Below are DD-PBE0 values of maximum atomic spin moment and gap between filled and empty levels for 7 point defects in crystals that contain oxygen, all calculated with the unnamed plane-wave code. The geometries come from a prior relaxation with HSE06.

```json
[
  {"crystal": "HfSiO4", "crystal structure": "I4_1/amd", "defect": "Ir-doped, cell of 48 atoms", "max. spin moment of an atom (μB)": 0.47, "gap between filled and empty levels (eV)": 3.4},
  {"crystal": "Al4Bi2O9", "crystal structure": "Pbam", "defect": "Ge-doped, cell of 30 atoms", "max. spin moment of an atom (μB)": 0.18, "gap between filled and empty levels (eV)": 2.8},
  {"crystal": "Ba2LaTaO6", "crystal structure": "R-3", "defect": "N-doped, cell of 30 atoms", "max. spin moment of an atom (μB)": 0.70, "gap between filled and empty levels (eV)": 2.6},
  {"crystal": "SnO2", "crystal structure": "P4_2/mnm", "defect": "Ir-doped, cell of 24 atoms", "max. spin moment of an atom (μB)": 0.60, "gap between filled and empty levels (eV)": 2.5},
  {"crystal": "Y2O3", "crystal structure": "P-3m1", "defect": "P-doped, cell of 45 atoms", "max. spin moment of an atom (μB)": 0.58, "gap between filled and empty levels (eV)": 1.9},
  {"crystal": "TiBi2O5", "crystal structure": "Cmc2_1", "defect": "P-doped, cell of 32 atoms", "max. spin moment of an atom (μB)": 0.47, "gap between filled and empty levels (eV)": 1.9},
  {"crystal": "Nb2O5", "crystal structure": "C2/c", "defect": "H-doped, cell of 28 atoms", "max. spin moment of an atom (μB)": 0.39, "gap between filled and empty levels (eV)": 1.4}
]
```

The largest gap between filled and empty levels in the table belongs to Ir-doped HfSiO4 (3.4 eV), the smallest gap between filled and empty levels to H-doped Nb2O5 (1.4 eV). The values of maximum atomic spin moment scatter without a clear dependence on gap between filled and empty levels.